Calculated minimum direct gap, mean nearest-neighbour distance and formation energy of crystals that contain indium

Calculations with r2SCAN+D3(BJ), performed in the unnamed code, provide the minimum direct gap, mean nearest-neighbour distance and formation energy of 18 crystals that contain indium, which are shown in the table. While the other quantities were calculated, the mean atomic mass is obtained simply from the formula.

```
crystal            mean atomic mass (u)  minimum direct gap (eV)  mean nearest-neighbour distance (Å)  formation energy (eV/atom)
ZnIn2SiO6 (I4/m)                  41.91                    1.391                               1.8615                       -1.92
InGaZnO4 (R3m)                    44.85                    1.797                               1.9756                       -1.91
LuYIn2O6 (Imm2)                   58.95                    2.892                               2.1229                       -2.77
Sc4InN5 (C2/m)                    36.47                    1.662                               2.2178                       -1.80
Sc3In2N5 (I4/mmm)                 43.45                    0.752                               2.2360                       -1.34
Zn2InCuS4 (I-42m)                 54.67                    1.260                               2.3220                       -0.86
Lu3InN4 (C2/m)                    86.97                    1.754                               2.3435                       -1.60
Al3GaIn4S12 (R3)                  49.73                    1.899                               2.4145                       -0.98
ScInS3 (P3m1)                     51.19                    2.008                               2.4600                       -1.37
GaInSeS (P-6m2)                   73.89                    1.222                               2.4794                       -0.72
Ga3InSe4 (P3m1)                   79.98                    1.158                               2.4954                       -0.66
Ga3In3TeSe5 (Cm)                  89.67                    1.001                               2.5222                       -0.62
GaInSbAs (Cm)                     95.31                    0.192                               2.5525                       -0.27
In6SbAs2P3 (P31m)                 87.79                    0.338                               2.5889                       -0.31
In7As6P (R3)                      91.73                    0.295                               2.6028                       -0.37
InGeTe3 (R-3)                    114.05                    1.022                               2.6287                       -0.27
InSe (P-6m2)                      96.90                    0.830                               2.6435                       -0.67
In4Te2SeS (P3m1)                 103.19                    0.460                               2.7092                       -0.55
```

The mean nearest-neighbour distance and the formation energy tend to rise together: most crystals with a larger mean nearest-neighbour distance also have a higher formation energy. The comparison of InSe with GaInSbAs runs against this pattern. Although InSe has a larger mean nearest-neighbour distance (2.6435 Å versus 2.5525 Å), its formation energy of -0.67 eV/atom is lower than that of GaInSbAs (-0.27 eV/atom). The mean formation energy is -2.20 eV/atom among the 3 crystals that contain oxygen and -0.83 eV/atom among those that do not.